# Computed maximum atomic spin moments of crystals of space group P-6m2 that contain tin

Here we turn to 6 crystals of space group P-6m2 that contain tin. Their maximum atomic spin moments, as listed in the table, come from calculations with LAK performed in VASP. Relaxation of the crystal structures had been carried out with PBEsol before the present calculations. As for the mean atomic mass, it follows from the formula alone and is not a product of the calculations.

| crystal | mean atomic mass (u) | max. spin moment of an atom (μB) |
|---|---|---|
| Ta3Mn3Sn2 | 118.1 | 3.4 |
| Fe2GeSn | 75.8 | 2.6 |
| Mn3Fe3Sn2 | 71.2 | 3.2 |
| Co4GeSn | 71.2 | 1.9 |
| Fe2SiSn | 64.6 | 2.4 |
| Cr4AlSnC2 | 47.2 | 2.3 |

Where the mean atomic mass is higher, the maximum atomic spin moment is usually larger too. The tendency is not without exceptions. Thus Co4GeSn has a higher mean atomic mass than Fe2SiSn (71.2 u against 64.6 u), yet its maximum atomic spin moment is smaller: 1.9 μB compared with 2.4 μB.